## Results for elemental crystals: volume per atom and density

Here we report calculated volume per atom and density for 20 elemental crystals. All values come from r2SCAN+rVV10 calculations run in VASP.

| crystal | structure | volume per atom (Å³) | density (g/cm³) |
|---|---|---|---|
| W | bcc | 15.670 | 19.48 |
| Th | fcc | 32.028 | 12.03 |
| Bi | fcc | 30.890 | 11.23 |
| Mo | bcc | 15.608 | 10.21 |
| Mo | I4/mmm | 15.944 | 9.99 |
| Nb | bcc | 18.154 | 8.50 |
| Pb | diamond | 40.903 | 8.41 |
| Sn | fcc | 26.934 | 7.32 |
| V | bcc | 13.206 | 6.41 |
| As | Pm-3m | 19.722 | 6.31 |
| Sn | P6_3/mmc | 34.847 | 5.66 |
| P | R-3m | 15.807 | 3.25 |
| S | R-3m | 16.745 | 3.18 |
| Sc | fcc | 24.890 | 3.00 |
| Si | Pm-3m | 16.101 | 2.90 |
| Al | P6_3/mmc | 15.850 | 2.83 |
| Al | bcc | 16.077 | 2.79 |
| P | P4_2/mnm | 18.732 | 2.75 |
| C | Fmmm | 8.792 | 2.27 |
| N | Pa-3 | 19.640 | 1.18 |

In this table, the density shows no clear dependence on the volume per atom. To obtain the density, we divide the mean atomic mass by the volume per atom and, for a mass in u and a volume in Å³, multiply by 1.6605 to express the result in g/cm³.